For each of 8 films with (001) faces, the table gives surface energy, mean nearest-neighbour distance and net spin moment per atom. The values come from calculations with PBE, carried out in Quantum ESPRESSO 7.5.

| crystal | crystal structure | film | surface energy (J/m²) | mean nearest-neighbour distance (Å) | net moment per atom (μB) |
|---|---|---|---|---|---|
| Fe(001) | bcc | 15.6 Å | 2.483 | 2.45 | 2.481 |
| FeCo(001) | Imma | 8.1 Å | 2.251 | 2.42 | 2.280 |
| Co(001) | Fd-3m | 7.6 Å | 2.418 | 2.34 | 1.801 |
| Cr3Se4(001) | C2/m | 17.2 Å | 1.019 | 2.49 | 1.427 |
| MnS2(001) | Pa-3 | 5.5 Å | 0.524 | 2.24 | 1.000 |
| Na4IrO4(001) | I4/m | 4.8 Å | 0.411 | 2.09 | 0.333 |
| Sr2VO4(001) | I4/mmm | 19.2 Å | 0.600 | 2.12 | 0.117 |
| CoAs(001) | Pnma | 11.7 Å | 1.051 | 2.32 | 0.000 |

Where the net spin moment per atom is larger, the mean nearest-neighbour distance is mostly larger as well. Against the trend, FeCo(001), although its net spin moment per atom (2.280 μB) is larger than that of Cr3Se4(001) (1.427 μB), has a mean nearest-neighbour distance of 2.42 Å, which is smaller than the 2.49 Å of Cr3Se4(001).